### Results for crystals of space group Pm-3m that contain oxygen: effective hole mass, effective electron mass and volume per atom

Listed below are 6 crystals of space group Pm-3m that contain oxygen together with their effective hole mass, effective electron mass and volume per atom, as obtained from calculations with PBE in Quantum ESPRESSO.

```
crystal  hole mass (mₑ)  electron mass (mₑ)  volume per atom (Å³)
Li8SeO3           0.952                 0.6                10.608
BaSr3O4           0.893                 0.5                18.751
Ba3SrO4           0.979                 0.5                20.852
Sr4SeO3           0.768                 0.5                21.710
K3BrO             1.274                 0.4                29.277
K3IO              1.308                 0.3                31.034
```

The effective electron mass and the volume per atom show a broad tendency to run in opposite directions. Crystals with a larger effective electron mass mostly have a smaller volume per atom. The crystals K3IO and Li8SeO3 mark the two ends of the range in volume per atom, with 31.034 Å³ and 10.608 Å³, respectively.